Using Quantum ESPRESSO at the PBE level, we calculated the formation energy and minimum direct gap of 11 crystals that contain tellurium. The results are tabulated below. Unlike the other columns, the mean atomic mass requires no calculation, as it is fixed by the formula.

| crystal | structure | mean atomic mass (u) | formation energy (eV/atom) | minimum direct gap (eV) |
|---|---|---|---|---|
| InSbTeS2 | Imm2 | 85.7 | −0.1479 | 0.28 |
| Pb4TeSeS2 | P2/m | 137.4 | −0.5031 | 0.35 |
| HgPbTe2 | P3m1 | 165.7 | −0.1802 | 0.42 |
| Ba6SiTeN2 | P-6m2 | 100.8 | −0.6936 | 0.44 |
| HgPb3Te4 | R3m | 166.6 | −0.2124 | 0.53 |
| ZnHgPbTe3 | P3m1 | 142.7 | −0.2402 | 0.53 |
| HgPb4Te4Se | R3m | 161.9 | −0.3348 | 0.87 |
| Mg8Te3Se4S | P3m1 | 57.8 | −1.1074 | 1.54 |
| BaTe | rock salt | 132.5 | −1.8089 | 1.98 |
| Mg3TeSeS | Imm2 | 51.9 | −1.1550 | 2.02 |
| Ga2TeS2 | I4_1md | 66.2 | −0.5729 | 2.04 |

In terms of minimum direct gap, the extremes are Ga2TeS2 (2.04 eV) and InSbTeS2 (0.28 eV). There is a broad tendency for a larger minimum direct gap to go with a lower formation energy. For HgPb3Te4 and Pb4TeSeS2 the pattern is reversed: HgPb3Te4 has the larger minimum direct gap (0.53 eV vs 0.35 eV) but the higher formation energy (−0.2124 eV/atom vs −0.5031 eV/atom). For the 5 entries that contain lead, the mean minimum direct gap comes to 0.54 eV. For all other entries it is 1.38 eV.